Volume per atom, density, formation energy and minimum direct gap of crystals of space group C2: calculated values

The table lists 10 crystals of space group C2 together with their volume per atom, density, formation energy and minimum direct gap. All values were calculated with PBE in CP2K 2026.2.

| crystal | volume per atom (Å³) | density (g/cm³) | formation energy (eV/atom) | minimum direct gap (eV) |
|---|---|---|---|---|
| LaLuTa2O8 | 13.063 | 8.515 | -3.25 | 4.299 |
| ScInN2 | 12.393 | 6.290 | -0.79 | 1.690 |
| LaYNb2O8 | 13.511 | 5.547 | -3.14 | 3.723 |
| Au2SbAsO8 | 17.968 | 5.534 | -0.62 | 1.881 |
| ScGaN2 | 10.751 | 5.510 | -0.96 | 1.796 |
| Al2Ag2TeSe3 | 26.880 | 4.897 | -0.55 | 0.993 |
| ScAlN2 | 10.063 | 4.123 | -1.53 | 1.935 |
| ZrSiGe2O8 | 17.615 | 3.084 | -2.18 | 4.230 |
| Si11Sn | 21.475 | 2.756 | 0.05 | 0.695 |
| Zr2SiGeO8 | 24.846 | 2.290 | -2.65 | 4.653 |

There is a general trend between the formation energy and the minimum direct gap. It is not strict, but a higher formation energy mostly means a smaller minimum direct gap. Au2SbAsO8 and ScInN2 run against this tendency. Although Au2SbAsO8 has the higher formation energy (-0.62 eV/atom, compared with -0.79 eV/atom for ScInN2), its minimum direct gap of 1.881 eV is larger than the 1.690 eV of ScInN2. We now average the formation energy over two groups. For the 5 crystals that contain oxygen, the mean is -2.37 eV/atom. For all others it is -0.76 eV/atom.